Calculated values of volume per atom and density for 8 crystals that contain gallium follow. Method: PBEsol. Program: the unnamed code. The mean atomic mass is not a calculated result. It follows from the formula.

```
crystal     structure  mean atomic mass (u)  volume per atom (Å³)  density (g/cm³)
AlGa7P8         P-4m2                  47.7                20.157             3.93
GaNi4Ge3        Im-3m                  65.3                12.341             8.79
Ga7InAs8           Pm                  75.1                23.283             5.36
Al3GaIn2N6         Cm                  38.7                12.130             5.30
GaAgBrN           R3m                  67.9                16.925             6.66
GaBP2          Pmc2_1                  35.6                15.407             3.84
GaInSe2        P4/nbm                  85.6                24.480             5.81
Ti5Ga4       P6_3/mcm                  57.6                15.539             6.15
```

A higher mean atomic mass mostly goes with a larger volume per atom in this table. GaNi4Ge3 has a higher mean atomic mass than AlGa7P8 (65.3 u against 47.7 u). Its volume per atom is nevertheless smaller: 12.341 Å³ against 20.157 Å³. Range of the volume per atom: from 12.130 Å³ for Al3GaIn2N6 to 24.480 Å³ for GaInSe2.